# Change in volume per atom and maximum atomic spin moment for point defects in crystals that contain oxygen

The change in volume per atom and maximum atomic spin moment of 7 point defects in crystals that contain oxygen in this table come from rSCAN calculations in VASP 6.6.1.

```
crystal    crystal structure                                             defect  change in volume (%)  max. spin moment of an atom (μB)
Na2IrO3                 C2/m                                             25% Bi                  4.13                              0.73
LiVO3                    R-3                                             25% Pb                 14.11                              0.71
Sr2CaO3                P-3m1  16.7% N, −2.4% biaxial strain in the (0001) plane                  1.94                              0.69
K2TaSbO6              P4/mmm                                            16.7% N                  2.31                              0.60
ZrTiPb2O6               I4mm                                            16.7% N                  1.96                              0.56
Mg3GaInO6                R3m                          P-doped, cell of 33 atoms                  4.63                              0.34
HfGeO4                P6_3mc                         Bi-doped, cell of 36 atoms                  3.57                              0.23
```

The maximum atomic spin moment does not follow the change in volume per atom in any clear way here. Of all crystals here, LiVO3 with 25% Pb has the largest change in volume per atom and Sr2CaO3 with 16.7% N the smallest.